## Calculated change in volume per atom and distance to the site's neighbours for point defects in crystals that contain silicon

Using VASP 6.6.1 and the PBEsol method, we computed the change in volume per atom and distance to the site's neighbours for 20 point defects in crystals that contain silicon, and the table gathers them in one place.

```
crystal     crystal structure                                                               defect  change in volume (%)  mean distance to neighbours (Å)
Cs2SiAs2                 Ibam                                                               25% Sn                 6.224                           2.6348
Si5GeN8                   I-4                                                              6.25% S                 4.685                           2.1992
Si5C                     P2/m                                            O-doped, cell of 24 atoms                 4.475                           1.4563
MgZnSi2O6                  R3                                           In-doped, cell of 40 atoms                 4.131                           2.2462
Zr4Co7Si6               Im-3m                                                             16.7% Sn                 3.857                           2.7428
Ni7Si4                  P-6m2                                                               25% Ga                 2.336                           2.4731
Ti2TaSi3C6               P3m1                                           Sc-doped, cell of 36 atoms                 1.131                           2.1504
Si                    diamond                                                             1.85% Sb                 0.906                           2.5606
NiSi                    P2_13                                                             6.25% Cu                 0.896                           2.4491
SiGe2Sn                  Pmm2                                                             8.33% As                 0.868                           2.5212
TaSiC2                   P3m1                                                             8.33% In                 0.677                           2.2120
ZrSiS                    Cmme  Se-doped, +1.6% biaxial strain in the (110) plane, cell of 24 atoms                 0.443                           2.7448
TiPdSi2                P2_1/m                                                               25% Nb                 0.402                           2.6445
Si5Ge2C3                   C2                                                             6.67% Al                 0.372                           2.0380
IrSi                    P2_13                                           Pd-doped, cell of 32 atoms                 0.204                           2.7353
Si2Sn                      Pm                                           Sb-doped, cell of 24 atoms                 0.048                           2.6830
TiSi4C5                   R3m                                                              6.67% N                -0.623                           1.9396
BaSi2                    Pnma                                           Be-doped, cell of 24 atoms                -0.964                           2.3081
Si3Ge3N8                   Pm                                            B-doped, cell of 28 atoms                -2.275                           1.6311
Si5Ge                    C2/m                                            C-doped, cell of 24 atoms                -5.244                           2.0410
```

No crystal here exceeds Cs2SiAs2 with 25% Sn in change in volume per atom, which reaches 6.224 %, and none falls below C-doped Si5Ge, at -5.244 %. Knowing the change in volume per atom of a crystal here tells us little about its distance to the site's neighbours.